The table below gives the density of states near the Fermi level, defect formation energy and maximum shift of a host atom for 7 point defects in crystals that contain germanium, all of them calculated with PBEsol in GPAW.

| crystal | crystal structure | defect | DOS within 0.4 eV of the Fermi level (states/eV per atom) | defect formation energy (eV) | max. shift of a host atom (Å) |
|---|---|---|---|---|---|
| Si4GeSn2C5 | Cm | Ge-on-Si antisite (site 1 of 4), cell of 24 atoms | 0.07 | 1.252 | 0.1 |
| FeCo2Ge | Heusler | Co-on-Ge antisite, cell of 32 atoms | 0.77 | 0.561 | 0.1 |
| W2Si3Ge | Amm2 | Ge vacancy, cell of 35 atoms | 0.30 | 2.055 | 0.2 |
| Si7Ge3Sn2 | P3m1 | Ge vacancy (site 2 of 3), cell of 35 atoms | 0.21 | 3.123 | 0.6 |
| Si3Ge2Sn | P3m1 | Sn vacancy, cell of 23 atoms | 0.27 | 1.630 | 0.6 |
| SiGe2Sn | P3m1 | Ge vacancy (next to 3 Ge and 1 Sn), cell of 35 atoms | 0.18 | 2.090 | 0.7 |
| ScTaGe2Te2 | P4mm | Te interstitial, cell of 25 atoms | 0.40 | 6.144 | 2.2 |

The maximum shift of a host atom and the defect formation energy broadly go together in this table. A larger maximum shift of a host atom usually comes with a higher defect formation energy. I find a departure from this tendency in the Sn vacancy in Si3Ge2Sn and the Ge vacancy in W2Si3Ge. The maximum shift of a host atom is 0.6 Å for the Sn vacancy in Si3Ge2Sn and 0.2 Å for the Ge vacancy in W2Si3Ge, so it is larger for the Sn vacancy in Si3Ge2Sn, yet the defect formation energy of the Sn vacancy in Si3Ge2Sn, 1.630 eV, is lower than the 2.055 eV of the Ge vacancy in W2Si3Ge.

The reported defect energies apply to neutral defects and use the pure elements as the source and sink of atoms.